Calculated formation energy, effective hole mass and band gap for crystals of space group Amm2

The table below lists formation energy, effective hole mass and band gap for 11 crystals of space group Amm2. These are calculated values, obtained with rVV10 using the unnamed plane-wave code.

```
crystal    formation energy (eV/atom)  hole mass (mₑ)  band gap (eV)
Sn2SeS                         -0.521           0.117           0.45
Sr3PbO4                        -2.550           0.217           1.74
Pb2SeS                         -0.580           0.228           0.68
In2ICl                         -0.877           0.338           1.03
Tl2ICl                         -0.988           0.356           1.44
AlBAs2                          0.360           0.714           0.45
AlBP2                           0.085           0.744           0.75
MgSn3O4                        -1.680           0.978           0.99
MgGe2SnO4                      -1.567           1.396           1.26
MgGe3O4                        -1.540           1.651           1.30
ScGaBN3                        -0.575           3.214           0.85
```

Looking at the formation energy, the range runs from -2.550 eV/atom for Sr3PbO4 up to 0.360 eV/atom for AlBAs2. On the whole, the band gap goes down as the formation energy goes up: where the formation energy is higher, the band gap is usually smaller. An example that does not fit is Tl2ICl against MgSn3O4: -0.988 eV/atom against -1.680 eV/atom in formation energy, but 1.44 eV against 0.99 eV in band gap, so the band gap of Tl2ICl is larger. Averaged over the 4 entries that contain oxygen, the formation energy is -1.834 eV/atom, compared with -0.442 eV/atom for the remaining ones.